## Band gap and volume per atom for crystals that contain sulfur: calculated values

Below, the band gap and volume per atom are listed for 13 crystals that contain sulfur. These values were obtained from calculations with PBE+D3(BJ) in Quantum ESPRESSO 7.5.

```
crystal,structure,band gap (eV),volume per atom (Å³)
Li2CdSiS4,I-4,3.3,20.1
SiSeS,Ima2,2.0,25.5
SI2O6,C2/c,1.9,16.6
BiSI,Pnma,1.7,29.8
Bi4S4ICl3,Pm,1.5,26.5
Bi2SCl2O,P-4m2,1.2,21.6
Bi2S3,Pnma,1.2,24.2
Zn3SeS2,C222,1.2,18.4
Zn3Cu3S5O,P3m1,0.0,17.3
Ga4Au4Se7S,P3m1,0.0,25.5
Ag2S,antifluorite,0.0,19.2
PbS2,P4_2/nmc,0.0,25.8
InTlS3,R3m,0.0,22.5
```

The volume per atom is largest for BiSI (29.8 Å³) and smallest for SI2O6 (16.6 Å³). When the crystals are compared by volume per atom and by band gap, no clear connection between the two is found. For SiSeS and PbS2, the volume per atom is nearly the same, 25.5 Å³ against 25.8 Å³. Their band gaps, however, are clearly different, 2.0 eV against 0.0 eV. For the 3 crystals that contain oxygen, the mean volume per atom is 18.5 Å³. For the remaining ones, it is 23.8 Å³.

The band gaps given here were obtained with PBE+D3(BJ), which usually gives smaller values than measurement.